## Calculated density and mean nearest-neighbour distance of crystals of space group R-3m that contain sulfur

The 13 crystals of space group R-3m that contain sulfur in the table were treated with PBEsol in VASP, and their density and mean nearest-neighbour distance are given as calculated. The mean atomic mass is not a calculated result but follows directly from the chemical formula.

```
crystal,density (g/cm³),mean nearest-neighbour distance (Å),mean atomic mass (u)
Mn2SeS,5.370,2.538,55.23
Al2CS,3.397,2.206,24.51
Sn4SeS3,5.546,2.887,81.25
AgSbS2,6.011,2.715,73.44
Pb5TeSe2S2,8.163,3.020,138.57
NaScS2,2.789,2.642,33.02
CsTmS2,5.509,2.897,91.49
Ca2SeS,3.328,2.869,47.80
RbScS2,3.430,2.756,48.64
Cd5TeS4,6.430,2.730,81.79
Ge2Pb3S5,6.729,2.800,92.72
YCuS2,3.636,2.257,54.14
KScS2,2.756,2.720,37.04
```

Pb5TeSe2S2 has the largest mean nearest-neighbour distance in the table, at 3.020 Å, and Al2CS the smallest, at 2.206 Å. Ordered by mean atomic mass, the crystals fall roughly into the same order of mean nearest-neighbour distance. The trend does not hold for AgSbS2 relative to Ca2SeS. The mean atomic mass is higher for AgSbS2 (73.44 u) than for Ca2SeS (47.80 u), while the mean nearest-neighbour distance is smaller for AgSbS2 (2.715 Å) than for Ca2SeS (2.869 Å).